Computed ionisation energy and minimum direct gap for films that contain tin

The table lists the ionisation energy and minimum direct gap of 8 films that contain tin, all calculated with revTPSS in VASP 6.6.1. Relaxation of the crystal structures had been done beforehand with PBE.

\begin{tabular}{lrrrr}
\hline
crystal & crystal structure & film & ionisation energy (eV) & minimum direct gap (eV) \\
\hline
MgSnN2(11-20) & P3m1 & 8.6 Å & 5.0 & 0.3 \\
Si3Sn(10-10) & P-3m1 & 10.5 Å, H-capped & 4.3 & 0.4 \\
GeSnO4(100) & Cmmm & 13.1 Å & 8.0 & 0.8 \\
SnPbTeS(11-20) & R3m & 8.8 Å & 4.6 & 1.1 \\
Si5Sn(11-20) & P3m1 & 8.0 Å, H-capped & 4.8 & 1.2 \\
MgSnP2(110) & I-42d & 8.4 Å & 5.5 & 1.3 \\
Li2SnN2(10-11) & P-3m1 & 7.6 Å & 3.8 & 1.4 \\
CdMoSnO6(11-20) & P312 & 5.3 Å & 7.5 & 2.6 \\
\hline
\end{tabular}

The ionisation energy gives no clear indication of the minimum direct gap here. Of all entries, CdMoSnO6(11-20) shows the largest minimum direct gap and MgSnN2(11-20) the smallest, with 2.6 eV and 0.3 eV respectively.